# The ionisation energy and band gap of films with (001) faces that contain oxygen

What follows is a table of 9 films with (001) faces that contain oxygen with their ionisation energy and band gap, each value calculated with LDA in CP2K. I should add that the structures used here had already been relaxed with PBEsol.

| crystal | crystal structure | film | ionisation energy (eV) | band gap (eV) |
|---|---|---|---|---|
| ZrO2(001) | P2_1/c | 5.2 Å | 7.488 | 3.79 |
| PbSO3(001) | Pnma | 6.8 Å | 6.334 | 3.23 |
| SiGeN2O(001) | P2_1 | 14.4 Å | 6.835 | 2.81 |
| TiGe2O6(001) | C2 | 5.8 Å | 7.580 | 2.28 |
| BiVO4(001) | I4_1/a | 11.6 Å | 7.508 | 2.08 |
| Mg2ZnO3(001) | I4/mmm | 6.3 Å | 4.696 | 2.01 |
| ZrSO(001) | P2_13 | 8.5 Å | 5.153 | 1.91 |
| PbGeO3(001) | C2/m | 6.7 Å | 6.087 | 1.76 |
| YCrO3(001) | Pnma | 5.2 Å | 4.368 | 0.44 |

Of all the crystals in the table, ZrO2(001) has the largest band gap, at 3.79 eV, while YCrO3(001) has the smallest, at 0.44 eV. The band gap and the ionisation energy broadly go together here, so that a larger band gap usually comes with a higher ionisation energy. PbSO3(001) and BiVO4(001) go against the trend. With a band gap of 3.23 eV, PbSO3(001) lies above BiVO4(001) at 2.08 eV, while its ionisation energy is lower, at 6.334 eV against 7.508 eV.